### Crystals of three elements: minimum direct gap, effective electron mass and effective hole mass

In this table, 7 crystals of three elements appear with their minimum direct gap, effective electron mass and effective hole mass. None of the numbers were measured. All were calculated with mBJ in VASP. For the crystal structures, a prior relaxation with r2SCAN was used.

<table>
<tr><th>crystal</th><th>minimum direct gap (eV)</th><th>electron mass (mₑ)</th><th>hole mass (mₑ)</th></tr>
<tr><td>Li2SnO3 (Cmc2_1)</td><td>3.95</td><td>0.7</td><td>2.027</td></tr>
<tr><td>In4AsP3 (I-42m)</td><td>1.28</td><td>0.1</td><td>0.211</td></tr>
<tr><td>ZnCdTe2 (P3m1)</td><td>1.87</td><td>0.2</td><td>0.382</td></tr>
<tr><td>Sr3As2O8 (R-3m)</td><td>6.33</td><td>0.5</td><td>2.954</td></tr>
<tr><td>AlGa2Sb3 (Cm)</td><td>0.92</td><td>0.1</td><td>0.141</td></tr>
<tr><td>CaWS4 (I4_1/a)</td><td>1.42</td><td>1.1</td><td>1.470</td></tr>
<tr><td>AlIn2P3 (Imm2)</td><td>2.20</td><td>0.2</td><td>0.337</td></tr>
</table>

As a tendency, minimum direct gap and effective hole mass rise together. Entries with a larger minimum direct gap generally show a larger effective hole mass. One exception is AlIn2P3: its minimum direct gap is larger than that of CaWS4 (2.20 eV against 1.42 eV), yet its effective hole mass is smaller, at 0.337 mₑ against 1.470 mₑ.